Using PET-MAD-S 1.6 in UPET, Poisson's ratio, elastic constant C44, lattice parameter a and longitudinal speed of sound were calculated for 8 crystals with the fluorite structure, and the table gives the results.

| crystal | Poisson's ratio | C44 (GPa) | a (Å) | longitudinal speed of sound (km/s) |
|---|---|---|---|---|
| SnH2 | 0.3988 | 12.6 | 5.3398 | 3.6 |
| BaI2 | 0.3608 | 4.0 | 8.2967 | 2.6 |
| PbF2 | 0.3476 | 24.1 | 5.9286 | 3.7 |
| BaCl2 | 0.3233 | 10.4 | 7.3396 | 3.7 |
| SbO2 | 0.3078 | 60.6 | 5.2759 | 6.7 |
| NiSi2 | 0.2809 | 96.6 | 5.3697 | 7.6 |
| LaH2 | 0.2074 | 45.0 | 5.6732 | 4.4 |
| LuH2 | 0.1336 | 96.5 | 4.9787 | 4.7 |

The elastic constant C44 is highest for NiSi2 (96.6 GPa) and lowest for BaI2 (4.0 GPa). Crystals with a higher elastic constant C44 mostly have a higher longitudinal speed of sound as well, though not without exceptions.

Against the trend, the longitudinal speed of sound of SnH2 (3.6 km/s) is lower than that of BaCl2 (3.7 km/s), even though the elastic constant C44 of SnH2 is higher, 12.6 GPa against 10.4 GPa. The elastic constant C44 hardly separates NiSi2 (96.6 GPa) from LuH2 (96.5 GPa). Their longitudinal speed of sound, however, does: 7.6 km/s for NiSi2 and 4.7 km/s for LuH2.